For 15 crystals of space group P-3m1 that contain palladium, we calculated the density and volume per atom with PBE, using the unnamed plane-wave code, and the results are collected in the table below. Unlike the other columns, the mean atomic mass comes from the formula rather than from the calculations.

| crystal | density (g/cm³) | mean atomic mass (u) | volume per atom (Å³) |
|---|---|---|---|
| PdPt2Se6 | 7.013 | 107.8 | 25.5 |
| PdPt3Se8 | 7.212 | 110.3 | 25.4 |
| PdGe6 | 5.589 | 77.5 | 23.0 |
| Na2Pd | 3.684 | 50.8 | 22.9 |
| PdPtSe4 | 8.041 | 102.9 | 21.2 |
| Pd3PtSe8 | 7.594 | 95.5 | 20.9 |
| PdPtSe2 | 10.018 | 114.9 | 19.0 |
| Nb2PdS2 | 6.302 | 71.3 | 18.8 |
| YPdF2 | 5.260 | 58.3 | 18.4 |
| Pd4Pt | 11.872 | 124.2 | 17.4 |
| Pd3S2 | 7.840 | 76.7 | 16.2 |
| Pd | 11.515 | 106.4 | 15.3 |
| AlPd4 | 9.904 | 90.5 | 15.2 |
| NiPdIrWMo | 14.452 | 127.4 | 14.6 |
| Al3Ni2Pd | 6.493 | 50.8 | 13.0 |

As a rule, though not without exceptions, a higher density goes along with a higher mean atomic mass in this set. An exception is AlPd4: its density is higher than that of PdPt2Se6 (9.904 g/cm³ against 7.013 g/cm³), yet its mean atomic mass is lower (90.5 u against 107.8 u). Although the atoms of PdPt2Se6 are heavier, it is the less dense of the two, because they take up more room, with a volume per atom of 25.5 Å³ against 15.2 Å³ for AlPd4. The highest density in the table belongs to NiPdIrWMo (14.452 g/cm³), and the lowest belongs to Na2Pd (3.684 g/cm³).